Table of calculated density of states near the Fermi level and substitution energy: point defects in crystals that contain gallium

Using GPAW with LDA, we calculated the density of states near the Fermi level and substitution energy of 7 point defects in crystals that contain gallium. The table summarizes the values.

| crystal | crystal structure | defect | DOS within 0.4 eV of the Fermi level (states/eV per atom) | substitution energy (eV) |
|---|---|---|---|---|
| Ga2Cu | P4/mmm | Pt-doped, cell of 24 atoms | 0.26 | -1.22 |
| GaInSb2 | R3m | As-doped, cell of 28 atoms | 0.06 | -0.03 |
| Ga3Sb2As | P3m1 | Ge-doped, +3% biaxial strain in the (0001) plane, cell of 24 atoms | 0.16 | 0.66 |
| GaInSbAs | P3m1 | S-doped, cell of 36 atoms | 0.17 | -0.05 |
| Ga2InSbAs2 | P3m1 | Se-doped, cell of 24 atoms | 0.13 | -0.19 |
| Ga4CuRu | Pmmm | Mo-doped, cell of 24 atoms | 0.41 | 1.34 |
| YTi2Ga4 | I4/mmm | Si-doped, cell of 28 atoms | 0.75 | -0.22 |

The highest substitution energy in the table belongs to Mo-doped Ga4CuRu (1.34 eV), and the lowest belongs to Pt-doped Ga2Cu (-1.22 eV). In this table, the substitution energy and the density of states near the Fermi level show no clear relation to each other.

Defect energies are for neutral defects, with atoms exchanged with the pure elements.